### Results for crystals of space group P3m1 that contain aluminium: mean nearest-neighbour distance, Debye temperature and longitudinal speed of sound

Below are the mean nearest-neighbour distance, Debye temperature and longitudinal speed of sound of 9 crystals of space group P3m1 that contain aluminium. They were calculated with MACE 0.3.16, using MACE-MPA-0.

```
crystal      mean nearest-neighbour distance (Å)  elastic Debye temperature (K)  longitudinal speed of sound (km/s)
Al8Bi3Sb3P2                                2.610                         230.66                                 4.2
YAlAsN                                     2.144                         247.65                                 5.0
AlGa2InSb4                                 2.704                         225.07                                 3.9
AlIn2Sb3                                   2.768                         197.88                                 3.7
ScZrAl                                     2.873                         414.89                                 5.9
Al3SbAsP                                   2.457                         343.55                                 5.7
AlGa5Sb3As3                                2.544                         260.55                                 4.3
Al2Ga6As7P                                 2.465                         316.06                                 5.1
Al3AsP2                                    2.390                         458.17                                 7.3
```

As a tendency, the Debye temperature was higher for crystals with a higher longitudinal speed of sound. YAlAsN and AlGa5Sb3As3 did not follow this tendency. YAlAsN had the higher longitudinal speed of sound of the two (5.0 km/s against 4.3 km/s), but its Debye temperature of 247.65 K was lower than the 260.55 K of AlGa5Sb3As3. The 5 crystals that contain antimony had a mean Debye temperature of 251.54 K, the others one of 359.19 K. At 458.17 K, Al3AsP2 showed the highest Debye temperature of the table. AlIn2Sb3 showed the lowest Debye temperature, at 197.88 K.